The table below lists the maximum shift of a host atom, maximum atomic spin moment and maximum gap near the Fermi level of 7 point defects in crystals that contain tantalum, calculated with PBEsol in Quantum ESPRESSO.

```
crystal,crystal structure,defect,max. shift of a host atom (Å),max. spin moment of an atom (μB),max. gap near the Fermi level (eV)
Rb2KTaO8,I-42m,"Rb vacancy, cell of 23 atoms",0.1,0.08,3.314
YScTa2O8,P2,"Ta vacancy (site 1 of 2), cell of 23 atoms",0.9,0.72,2.917
KTaO3,cubic perovskite,"Ta vacancy, cell of 34 atoms",0.2,0.42,2.722
ScTaO4,Pc,"Ta vacancy, cell of 23 atoms",1.0,0.54,2.514
LiTaO3,R3c,"Ta vacancy, cell of 39 atoms",0.7,0.83,2.425
La2TaNbO8,P2,"Ta interstitial, cell of 25 atoms",0.3,0.18,2.302
LaYTa2O8,C2,"Cu interstitial, cell of 25 atoms",0.2,0.06,1.798
```

As a rule, the maximum shift of a host atom tends to be larger where the maximum atomic spin moment is larger. Compare the Ta vacancy in LiTaO3 and the Ta vacancy in ScTaO4: the Ta vacancy in LiTaO3 has a larger maximum atomic spin moment, 0.83 μB against 0.54 μB, and still its maximum shift of a host atom of 0.7 Å is smaller than the 1.0 Å of the Ta vacancy in ScTaO4. The Ta vacancy in ScTaO4 has the largest maximum shift of a host atom in the table, 1.0 Å, and the Rb vacancy in Rb2KTaO8 the smallest, 0.1 Å.